The table below lists 7 crystals that contain antimony with their elastic constant C33 and transverse speed of sound, all calculated with PET-OMAD-S in UPET 0.3.1.

```
crystal     structure  C33 (GPa)  transverse speed of sound (km/s)
Sb4C3            R-3m      75.93                               2.2
Li2NbSbO6         R-3     247.79                               4.1
In5SbAs2P2        R3m     101.68                               2.1
GaInSb2          R-3m      70.71                               1.5
InBSbP            R3m     171.03                               2.8
AlIn2SbP2       I-4m2      84.05                               2.2
In4SbAsP2       I-42m      76.34                               2.2
```

GaInSb2 sits at the low end with an elastic constant C33 of 70.71 GPa, and Li2NbSbO6 at the high end with 247.79 GPa. There is a tendency for the transverse speed of sound to be higher where the elastic constant C33 is higher. The trend breaks for In5SbAs2P2 and Sb4C3. Although In5SbAs2P2 has the higher elastic constant C33 of the two (101.68 GPa and 75.93 GPa), its transverse speed of sound is lower, at 2.1 km/s against 2.2 km/s.